## Defect formation energy, maximum shift of a host atom and outward shift of the neighbours across point defects in crystals that contain carbon

This covers 17 point defects in crystals that contain carbon. The defect formation energy, maximum shift of a host atom and outward shift of the neighbours in the table were all obtained from PET-OMAD-S calculations in UPET 0.3.1.

```
crystal,crystal structure,defect,defect formation energy (eV),max. shift of a host atom (Å),mean outward shift of neighbours (Å)
ZrHf3C4,Pmmm,"Hf-on-Zr antisite, cell of 32 atoms",-0.166,0.01,-0.012
Zr3HfCN3,Pmmm,"Hf-on-Zr antisite (site 1 of 2), cell of 32 atoms",-0.060,0.03,-0.024
Si3Ge2SnC2,P3m1,"Si-on-Ge antisite (3-fold site), cell of 32 atoms",-0.101,0.03,-0.025
Hf2CN,R-3m,"N vacancy, cell of 31 atoms",3.936,0.03,0.029
Nb2AlC,P6_3/mmc,"Al vacancy, cell of 31 atoms",2.716,0.07,-0.013
Zr2Hf2C3N,R-3m,"C vacancy (next to 6 Zr), cell of 31 atoms",1.715,0.07,0.065
Si4GeC5,P3m1,"C vacancy (site 1 of 5), cell of 39 atoms",3.357,0.07,0.073
Ta3NbC4,Cmmm,"C vacancy (next to 1 Nb and 5 Ta), cell of 31 atoms",0.364,0.09,0.072
Hf3CN2,P-3m1,"Hf vacancy (next to 3 C and 3 N), +0.8% biaxial strain in the (0001) plane, cell of 23 atoms",4.943,0.11,0.091
ZrTiC2,R-3m,"Ti vacancy, cell of 27 atoms",9.352,0.11,0.105
ScTaC2,Pmmn,"C vacancy (next to 4 Sc and 2 Ta), cell of 31 atoms",0.795,0.14,0.083
ZrTa2C3,Pmmm,"C vacancy (site 1 of 4), cell of 23 atoms",1.006,0.14,0.080
SiC,P3m1,"Si vacancy (site 5 of 5), cell of 39 atoms",7.035,0.23,0.178
GeC,P6_3mc,"C-on-Ge antisite (site 1 of 3), cell of 36 atoms",3.188,0.31,-0.313
TaNbC2,P-6m2,"Nb vacancy, cell of 35 atoms",4.948,0.32,0.144
SiGe2C,P3m1,"Ge vacancy (next to 1 C), cell of 31 atoms",0.107,0.54,0.097
WSiC2,P3m1,"C vacancy (next to 4 Si), −0.5% biaxial strain in the (0001) plane, cell of 31 atoms",1.764,0.66,0.234
```

Of all the crystals listed, the C vacancy in WSiC2 has the largest maximum shift of a host atom and the Hf-on-Zr antisite in ZrHf3C4 the smallest maximum shift of a host atom: 0.66 Å and 0.01 Å, respectively. Going up in maximum shift of a host atom, the outward shift of the neighbours mostly goes up as well: a larger maximum shift of a host atom tends to come with a larger outward shift of the neighbours.

It doesn't hold for the C-on-Ge antisite in GeC and the C vacancy in Si4GeC5. With 0.31 Å against 0.07 Å, the C-on-Ge antisite in GeC has the larger maximum shift of a host atom of the two, yet its outward shift of the neighbours (-0.313 Å) is smaller than that of the C vacancy in Si4GeC5 (0.073 Å). Averaged over the 5 crystals that contain silicon, the maximum shift of a host atom is 0.31 Å, compared with 0.12 Å for the others.

For the defect energies, the atoms are taken from or given to the pure elements, and the defects carry no charge.